Each row of the table is one of 14 crystals of space group Amm2. The columns give the isotopically pure lattice thermal conductivity at 300 K and lattice parameter b from PBEsol calculations. The unnamed code was used for all of them.

| crystal | lattice thermal conductivity at 300 K, single isotopes (W/(m K)) | b (Å) |
|---|---|---|
| AlGa3P4 | 51 | 7.71 |
| Al3InP4 | 31 | 7.88 |
| Al2Ga2SbAs3 | 24 | 8.19 |
| Al2In2AsP3 | 24 | 8.07 |
| Al2Ga2SbP3 | 23 | 7.96 |
| Ga4Sb3As | 19 | 8.49 |
| Al2In2SbP3 | 17 | 8.22 |
| Al3InSb4 | 16 | 8.83 |
| MgZnCd2O4 | 15 | 6.71 |
| Al2In2SbAs3 | 14 | 8.50 |
| In4SbAs3 | 11 | 8.78 |
| Al2In2BiP3 | 9 | 8.27 |
| In4Sb3As | 9 | 9.07 |
| Al2In2BiAs3 | 7 | 8.58 |

Crystals with a larger lattice parameter b mostly have a lower isotopically pure lattice thermal conductivity at 300 K. This is a tendency, not a strict rule. An exception appears with Al2Ga2SbAs3 and MgZnCd2O4. Of the two, Al2Ga2SbAs3 has the larger lattice parameter b: 8.19 Å versus 6.71 Å. Its isotopically pure lattice thermal conductivity at 300 K, however, is higher: 24 W/(m K) versus 15 W/(m K). Likewise, compare Al3InSb4 with Al2In2BiP3. The lattice parameter b of Al3InSb4 is 8.83 Å, and that of Al2In2BiP3 is 8.27 Å. The larger lattice parameter b belongs to Al3InSb4. The isotopically pure lattice thermal conductivity at 300 K of Al3InSb4 is nevertheless higher, with 16 W/(m K) against 9 W/(m K).